Table of effective electron mass and minimum direct gap for crystals that contain germanium

The table lists the effective electron mass and minimum direct gap of 12 crystals that contain germanium, as calculated with revPBE in SIESTA 5.4.2. Relaxation of the crystal structures had been carried out with PBEsol before these calculations. The mean atomic mass follows from the composition and is therefore not a calculated result.

| crystal | structure | electron mass (mₑ) | mean atomic mass (u) | minimum direct gap (eV) |
|---|---|---|---|---|
| Ge3Sn3N8 | R-3m | 0.1 | 49 | 0.580 |
| Ge2SnN4 | R3m | 0.1 | 46 | 1.075 |
| Si2GeSn3N8 | Pm | 0.3 | 43 | 1.287 |
| In2SiGeO7 | Cm | 0.3 | 40 | 2.564 |
| Zr3GeO8 | Pmm2 | 0.5 | 40 | 2.184 |
| Si4GePbN8 | F-43m | 0.2 | 36 | 1.997 |
| Ga2SiGeO7 | Cm | 0.3 | 32 | 3.199 |
| Si3Ge3N8 | R3 | 0.4 | 30 | 3.291 |
| Si3Ge3N8 | R-3m | 0.4 | 30 | 2.854 |
| ZrSi4GeN8 | F-43m | 0.3 | 28 | 3.259 |
| Sc2SiGeO7 | Cm | 2.4 | 28 | 4.620 |
| Al2SiGeO7 | Cm | 0.5 | 24 | 3.691 |

In most cases, the minimum direct gap is smaller where the mean atomic mass is higher. An exception is formed by In2SiGeO7 and Si4GePbN8: In2SiGeO7 has the higher mean atomic mass (40 u against 36 u), yet its minimum direct gap is larger (2.564 eV against 1.997 eV).

Values of minimum direct gap extend from 0.580 eV, calculated for Ge3Sn3N8, up to 4.620 eV, calculated for Sc2SiGeO7. A mean minimum direct gap of 0.981 eV is found for the 3 crystals that contain tin. The others average 3.073 eV. In the series Al2SiGeO7 3.691 eV, Ga2SiGeO7 3.199 eV, In2SiGeO7 2.564 eV, one element is replaced by the next one down its group, and the minimum direct gap falls at each step.

It cannot be concluded from these calculations that all of the crystals can be made. Some exist only on paper.